### Calculated density of states near the Fermi level and work function of films that contain carbon

With PBE in CP2K, the density of states near the Fermi level and work function were calculated for 13 films that contain carbon, and the table collects the results. All structures used here had previously been relaxed with PBEsol.

```
crystal         crystal structure    film  DOS within 0.2 eV of the Fermi level (states/eV per atom)  work function (eV)
Si2GeC(100)                Pmn2_1   4.9 Å                                                        0.4                 5.1
TaSiC2(11-20)                 R3m   4.8 Å                                                        0.3                 4.4
Nb2WCN2(010)                 Amm2   5.9 Å                                                        0.5                 4.2
Ta2CS(11-20)                 R-3m   8.1 Å                                                        0.5                 4.1
TaNb2C3(10-10)              P-3m1  10.9 Å                                                        0.4                 4.1
WMoC(11-20)                  P3m1   4.6 Å                                                        0.9                 4.0
ZrHf2C3(10-10)              P-3m1  11.3 Å                                                        0.5                 3.9
Ta2C(11-20)             CdI2 type   6.2 Å                                                        0.9                 3.7
TiWC(11-20)                  P3m1   7.5 Å                                                        0.8                 3.6
TaNbC(11-20)                 P3m1   9.3 Å                                                        0.6                 3.6
HfTaNbC3(010)                Imm2   4.5 Å                                                        0.4                 3.4
Hf4C3N(11-20)                R-3m   6.5 Å                                                        0.3                 3.2
ZrHfCN(010)                P2_1/m   9.7 Å                                                        0.4                 3.2
```

The values of work function and density of states near the Fermi level in the table appear unrelated. Among the crystals, 4 contain hafnium. Their mean work function is 3.4 eV, that of the others 4.1 eV.